### Crystals of space group P2/m: net spin moment per atom, degree of spin polarisation near the Fermi level and formation energy

For each of 6 crystals of space group P2/m, the table shows the net spin moment per atom, degree of spin polarisation near the Fermi level and formation energy. These are calculated values (PBEsol, Quantum ESPRESSO 7.5).

```
crystal	net moment per atom (μB)	degree of spin polarisation (%)	formation energy (eV/atom)
HfNb2VN4	0.1	12	-1.37
NbCrMo2N4	0.0	5	-0.78
Co2Ag3Ru	0.7	57	0.47
MnCr3S4	1.3	11	-0.53
Fe2NiIr	1.4	5	0.01
VCuBr2F	0.6	100	-0.92
```

- The formation energy mostly goes up with the net spin moment per atom.
- Compare HfNb2VN4 and NbCrMo2N4. The net spin moment per atom is 0.1 μB for HfNb2VN4 and 0.0 μB for NbCrMo2N4, so HfNb2VN4 has the larger net spin moment per atom. Still, its formation energy of −1.37 eV/atom is lower than the −0.78 eV/atom of NbCrMo2N4.
- The formation energy is highest for Co2Ag3Ru (0.47 eV/atom) and lowest for HfNb2VN4 (−1.37 eV/atom).